The table lists the density and mean nearest-neighbour distance of 11 crystals of space group P3m1, calculated with LDA in GPAW 26.7.0. Unlike the other columns, the mean atomic mass comes from the formula alone.

| crystal | density (g/cm³) | mean atomic mass (u) | mean nearest-neighbour distance (Å) |
|---|---|---|---|
| Hf2Se3S | 7.7 | 104 | 2.5936 |
| Zr2Cr2SiC3 | 6.3 | 44 | 2.1679 |
| Zn2CdSe3 | 5.7 | 80 | 2.4345 |
| AlCuTe2 | 5.5 | 86 | 2.5200 |
| ZnBeTeSe | 5.5 | 70 | 2.3075 |
| AlIn3SbAs3 | 5.4 | 90 | 2.5892 |
| MgPbSe2 | 5.3 | 97 | 2.6270 |
| Zn5HgS6 | 5.1 | 60 | 2.3003 |
| MgZnHgS3 | 5.0 | 64 | 2.3738 |
| Ti3NbAl2C2 | 4.9 | 39 | 2.2758 |
| Si2Sn | 4.1 | 58 | 2.4457 |

The mean nearest-neighbour distance ranges from 2.1679 Å for Zr2Cr2SiC3 to 2.6270 Å for MgPbSe2. A higher mean atomic mass tends to go with a larger mean nearest-neighbour distance. Exceptions exist. For ZnBeTeSe, the mean atomic mass is 70 u and the mean nearest-neighbour distance 2.3075 Å, for Si2Sn they are 58 u and 2.4457 Å, so the mean atomic mass of ZnBeTeSe is higher while its mean nearest-neighbour distance is smaller.